# Maximum gap near the Fermi level and maximum atomic spin moment in point defects in crystals that contain nitrogen

For 21 point defects in crystals that contain nitrogen I give here the maximum gap near the Fermi level and maximum atomic spin moment. The values come from my own calculations with PBE0@PBE, run in GPAW 26.7.0. The structures used here had been relaxed beforehand with PBEsol, not with the method of the calculations themselves.

```
crystal,crystal structure,defect,max. gap near the Fermi level (eV),max. spin moment of an atom (μB)
InAlN2,P3m1,"N interstitial, cell of 37 atoms",2.35,0.154
Al2B3N5,C2,"B vacancy (site 2 of 2), cell of 29 atoms",2.17,0.234
Si2GeN4,Pm,"C-doped, cell of 28 atoms",2.75,0.237
Na3NO3,I4cm,8.33% F,2.80,0.265
AlGa2BN4,Pm,"B vacancy, cell of 31 atoms",2.17,0.240
Mg2NCl,R-3m,"Mg vacancy, cell of 27 atoms",2.99,0.155
Ge3Sn3N8,R3,"C-doped, cell of 28 atoms",2.19,0.235
AlGa2N3,Cm,"Al interstitial, cell of 37 atoms",1.56,0.156
AlB5N6,R3,"C-doped, cell of 48 atoms",4.51,0.191
GaAlN2,Cm,"Ga vacancy (site 2 of 3), cell of 35 atoms",2.10,0.224
BN,Cmc2_1,"N vacancy, +1% biaxial strain in the (11-20) plane, cell of 31 atoms",3.41,0.147
Hf3Si3N8,R3,"N vacancy (next to 1 Si), cell of 27 atoms",1.92,0.195
Zr3Si3N8,R3,"N vacancy (next to 1 Si), cell of 27 atoms",1.80,0.196
Si5GeN8,I-4,"O-doped, cell of 28 atoms",2.06,0.228
Ge3N4,I-43d,"C-doped, cell of 28 atoms",2.90,0.236
YAl2InN4,P-42m,12.5% C,2.59,0.229
SrSi6N8,Imm2,"O-doped, cell of 30 atoms",2.88,0.122
Sn3N4,P6_3/m,6.25% C,2.04,0.244
MgSiN2,Pna2_1,"C-doped, cell of 32 atoms",3.15,0.194
AlGa5N6,Cm,"Ga vacancy (site 2 of 5), cell of 35 atoms",1.58,0.233
GaAl3N4,P-42m,"Al vacancy (site 1 of 2), −3% biaxial strain in the (001) plane, cell of 31 atoms",2.22,0.224
```

Between maximum gap near the Fermi level and maximum atomic spin moment there is no evident link in these data. Taking only the 5 crystals that contain gallium, I get a mean maximum gap near the Fermi level of 1.93 eV. For the rest the mean is 2.66 eV.